Density, maximum zone-centre phonon frequency without LO shift, volume per atom and minimum optical phonon frequency of crystals of space group R-3m

We calculate the density, maximum zone-centre phonon frequency without LO shift, volume per atom and minimum optical phonon frequency of 8 crystals of space group R-3m with PBE in CP2K, and the following table reports the results.

```
crystal  density (g/cm³)  max. phonon at Γ, no LO shift (cm⁻¹)  volume per atom (Å³)  min. optical phonon at Γ (cm⁻¹)
TlCd3                8.8                                112.50                 25.52                            18.77
NaBiS2               5.0                                245.07                 24.53                            91.53
NiPdSi4              5.1                                334.69                 14.99                            72.36
GaInN2               7.7                                532.10                 11.53                           122.58
InBN2                6.9                                619.26                  9.23                          -500.38
TaNbC2              11.1                                660.58                 11.15                            97.93
YTaC2                9.3                                664.49                 13.15                           133.01
Ta2C                14.8                                667.73                 13.94                           130.32
```

As a rule, though not without exception, the crystals with the higher density also show the higher maximum zone-centre phonon frequency without LO shift. TlCd3 and NiPdSi4 depart from the trend. With a density of 8.8 g/cm³, TlCd3 exceeds NiPdSi4 (5.1 g/cm³), yet the maximum zone-centre phonon frequency without LO shift of TlCd3, 112.50 cm⁻¹, is lower than that of NiPdSi4, 334.69 cm⁻¹. Negative entries in the phonon table stand for imaginary frequencies. Wherever one appears, the structure is unstable in the form given.